Films that contain indium compared by ionisation energy, electron affinity and minimum direct gap

For 13 films that contain indium we tabulate the ionisation energy, electron affinity and minimum direct gap. These are computed results, obtained with HSEsol using VASP. Structural relaxation was carried out earlier with PBE and not repeated for these calculations.

```
crystal	crystal structure	film	ionisation energy (eV)	electron affinity (eV)	minimum direct gap (eV)
InN(11-20)	wurtzite	9.0 Å	6.019	4.933	1.119
InTe(100)	I4/mcm	12.9 Å	5.350	4.645	0.715
In2TeS(100)	Pmn2_1	4.3 Å	6.025	4.292	1.921
InAs(110)	zinc blende	8.7 Å	5.367	4.019	1.348
InCuSe2(110)	I-42d	4.1 Å	5.963	3.956	2.007
InP(110)	zinc blende	10.5 Å	5.647	3.922	1.725
AlIn2As2P(11-20)	P3m1	8.4 Å	5.652	3.795	1.857
ScInN2(11-20)	R-3m	9.9 Å	4.918	3.632	1.286
In3SbAsP(11-20)	P3m1	4.4 Å	5.560	3.530	2.231
Al3InSb2P2(010)	Cm	4.2 Å	5.896	3.526	2.458
AlInSbP(11-20)	P3m1	4.3 Å	5.887	3.511	2.494
Sc2AlInN4(11-20)	P3m1	3.5 Å	5.197	2.418	2.778
YScInN3(010)	Imm2	9.5 Å	4.566	2.208	2.524
```

The minimum direct gap ranges from 0.715 eV for InTe(100) up to 2.778 eV for Sc2AlInN4(11-20). As a general trend, a crystal with a larger minimum direct gap tends to have a smaller electron affinity. One case running against this is In2TeS(100), whose minimum direct gap (1.921 eV) exceeds that of ScInN2(11-20) (1.286 eV) while its electron affinity (4.292 eV) is larger than that of ScInN2(11-20) (3.632 eV).